The table below lists the density and volume per atom of 10 crystals of space group P1 that contain oxygen, which we calculate with PBE in VASP 6.6.1. The mean atomic mass is not a calculated result. It follows from the formula.

\begin{tabular}{lrrr}
\hline
crystal & density (g/cm³) & mean atomic mass (u) & volume per atom (Å³) \\
\hline
Al2O3 & 2.7 & 20.39 & 12.6 \\
HfSi2O6 & 3.8 & 36.74 & 16.0 \\
CuO & 6.9 & 39.77 & 9.6 \\
Rb3NaO2 & 2.9 & 51.90 & 29.2 \\
In8O11 & 6.9 & 57.61 & 13.9 \\
In4O5 & 6.9 & 59.92 & 14.4 \\
Hf3WO9 & 8.0 & 66.41 & 13.7 \\
HfO2 & 10.4 & 70.16 & 11.2 \\
Hf2O3 & 9.9 & 81.00 & 13.6 \\
Cd3CuO & 8.0 & 83.36 & 17.3 \\
\hline
\end{tabular}

Most crystals that have a higher density also show a higher mean atomic mass. Compare HfO2 with Cd3CuO: HfO2 has the higher density, 10.4 g/cm³ against 8.0 g/cm³, while its mean atomic mass of 70.16 u is lower than the 83.36 u of Cd3CuO. Cd3CuO is less dense than HfO2 even though its atoms are heavier. The reason is that they take up more room: 17.3 Å³ per atom against 11.2 Å³. For density, the values run between 2.7 g/cm³ for Al2O3 and 10.4 g/cm³ for HfO2.